Point defects in crystals that contain ruthenium: change in volume per atom, distance to the site's neighbours and density of states near the Fermi level

This entry collects the change in volume per atom, distance to the site's neighbours and density of states near the Fermi level of 11 point defects in crystals that contain ruthenium. The values are results of r2SCAN calculations performed with VASP.

```
crystal	crystal structure	defect	change in volume (%)	mean distance to neighbours (Å)	DOS within 0.4 eV of the Fermi level (states/eV per atom)
RhRu7	P-6m2	14.3% Mn	-2.52	2.606	0.93
Ta2NbRu9	Cmmm	5.56% Pt	0.33	2.764	1.00
RuO2	rutile	6.25% N	0.34	1.891	0.59
Al2CoRu	R-3m	6.25% Sn	1.80	2.596	0.43
TiNbAl2Ru4	P4/mmm	Si-doped, cell of 32 atoms	-0.50	2.604	0.53
Ti5NbRu6	I4/mmm	10% Hf	1.23	2.729	0.48
LaRu2Si2	I4/mmm	Ga-doped, cell of 25 atoms	0.73	2.486	0.45
Ba2HfRuO6	P4/mmm	16.7% F	2.84	2.101	0.20
Ti5Al10Ru	P4mm	20% Hf	2.09	2.868	0.47
TiRuMo2N2	Imm2	25% W	0.14	2.113	0.50
TaRu	R-3m	Sc-doped, cell of 32 atoms	0.55	2.902	0.87
```

Of the crystals in the table, Ba2HfRuO6 with 16.7% F has the largest change in volume per atom, at 2.84 %, and RhRu7 with 14.3% Mn the smallest, at -2.52 %. A tendency is apparent: the change in volume per atom is mostly smaller in those crystals where the density of states near the Fermi level is higher. Compare Sc-doped TaRu and TiRuMo2N2 with 25% W: the density of states near the Fermi level is higher for Sc-doped TaRu (0.87 states/eV per atom against 0.50 states/eV per atom), whereas the change in volume per atom of Sc-doped TaRu is larger (0.55 % against 0.14 %). This does not follow the tendency. A further exception is found in Ta2NbRu9 with 5.56% Pt and Si-doped TiNbAl2Ru4: Ta2NbRu9 with 5.56% Pt has the higher density of states near the Fermi level (1.00 states/eV per atom against 0.53 states/eV per atom), yet its change in volume per atom (0.33 %) is larger than that of Si-doped TiNbAl2Ru4 (-0.50 %).